The table below lists the mean nearest-neighbour distance and density of 18 crystals that contain zinc, as calculated with HSE06 in VASP 6.6.1. It should be kept in mind that the mean atomic mass depends only on the formula and is not a computed result.

| crystal | mean atomic mass (u) | mean nearest-neighbour distance (Å) | density (g/cm³) |
|---|---|---|---|
| KLiZnTe2 (I-4m2) | 73.3 | 2.9348 | 4.199 |
| Mg2ZnAl3Sb3Te3 (Cm) | 78.6 | 2.6869 | 4.256 |
| ZnHg2PbSe4 (R3m) | 123.7 | 2.6417 | 6.840 |
| Zn2AlCuTe4 (I-42m) | 91.5 | 2.6282 | 5.343 |
| Zn2AlCuTe4 (Aem2) | 91.5 | 2.6030 | 5.356 |
| ZnCdSe2 (P3m1) | 83.9 | 2.5348 | 5.362 |
| ZnIn2SnP4 (Pmm2) | 67.2 | 2.4681 | 4.588 |
| ZnPbP2 (I-42d) | 83.6 | 2.4504 | 5.799 |
| ZnGa4As4S (R3m) | 67.6 | 2.4131 | 5.024 |
| ZnIn2S4 (P-42m) | 60.5 | 2.3954 | 4.134 |
| Zn2InCuS4 (I-42m) | 54.7 | 2.3564 | 4.386 |
| Zn2GaAgS4 (Ama2) | 54.6 | 2.3209 | 4.338 |
| ZnCu2GeS4 (Aem2) | 49.2 | 2.2608 | 4.321 |
| MgZnO2 (P4/nmm) | 30.4 | 2.1032 | 5.282 |
| ZnAlSeN (R3m) | 46.3 | 2.0932 | 4.935 |
| ZnBeO2 (I-42d) | 26.6 | 1.7400 | 4.888 |
| ZnPCN (Fdd2) | 30.6 | 1.5306 | 2.727 |
| Zn4PC4N7 (P1) | 27.4 | 1.4422 | 3.121 |

As a rule, though not without exceptions, the mean atomic mass is higher for those crystals whose mean nearest-neighbour distance is larger. The trend does not hold for KLiZnTe2 and Zn2AlCuTe4 (Aem2): although KLiZnTe2 has the larger mean nearest-neighbour distance of the two (2.9348 Å against 2.6030 Å), its mean atomic mass of 73.3 u is lower than the 91.5 u of Zn2AlCuTe4 (Aem2).